I calculated the effective electron mass, band gap and effective hole mass of 6 crystals that contain lithium with optB88-vdW, using SIESTA, and collect the results in the table below. All calculations start from structures that I relaxed previously with PBE.

<table>
<tr><th>crystal</th><th>electron mass (mₑ)</th><th>band gap (eV)</th><th>hole mass (mₑ)</th></tr>
<tr><td>LiInS2 (R3m)</td><td>0.18</td><td>0.614</td><td>0.8</td></tr>
<tr><td>LiGaS2 (R3m)</td><td>0.19</td><td>0.633</td><td>0.8</td></tr>
<tr><td>LiGaS2 (I-42d)</td><td>0.34</td><td>2.822</td><td>0.6</td></tr>
<tr><td>Li4AgBr5 (I4/mmm)</td><td>0.38</td><td>1.822</td><td>0.5</td></tr>
<tr><td>NaLiTa2O6 (R3)</td><td>0.89</td><td>3.272</td><td>2.5</td></tr>
<tr><td>NaLiTaNbO6 (R3)</td><td>1.18</td><td>3.130</td><td>2.5</td></tr>
</table>

As a rule, though not without exception, a crystal with a larger effective electron mass also has a larger band gap here. An exception is Li4AgBr5: its effective electron mass of 0.38 mₑ is larger than that of LiGaS2 (I-42d) (0.34 mₑ), but its band gap is smaller, 1.822 eV compared with 2.822 eV. In this set, the band gap is largest for NaLiTa2O6 and smallest for LiInS2, at 3.272 eV and 0.614 eV respectively.